### Calculated gap between filled and empty levels and change in volume per atom of point defects in crystals that contain calcium

We report here the gap between filled and empty levels and change in volume per atom of 8 point defects in crystals that contain calcium, as calculated at the r2SCAN level in the unnamed code.

```
crystal    crystal structure                      defect  gap between filled and empty levels (eV)  change in volume (%)
CaWO4                 I4_1/a                    12.5% Bi                                      0.00                  0.57
CaZn3O4                  R3m                     6.25% F                                      0.00                  1.95
SrCaZn4P4               C2/m  Al-doped, cell of 30 atoms                                      0.00                  0.29
Ca2Ga2O5                Ima2  Pb-doped, cell of 36 atoms                                      0.00                  5.12
Ca2AuN                  Cmcm                    6.25% Ti                                      0.00                 -2.39
CaVO2                   C2/m  Ti-doped, cell of 32 atoms                                      0.45                  0.25
Ca2NCl                  R-3m  Si-doped, cell of 28 atoms                                      0.47                  6.34
CaO2                    C2/c  Sr-doped, cell of 54 atoms                                      3.68                  1.05
```

No clear relationship between the change in volume per atom and the gap between filled and empty levels is apparent in this table. Values of the change in volume per atom range from -2.39 % for Ca2AuN with 6.25% Ti to 6.34 % for Si-doped Ca2NCl.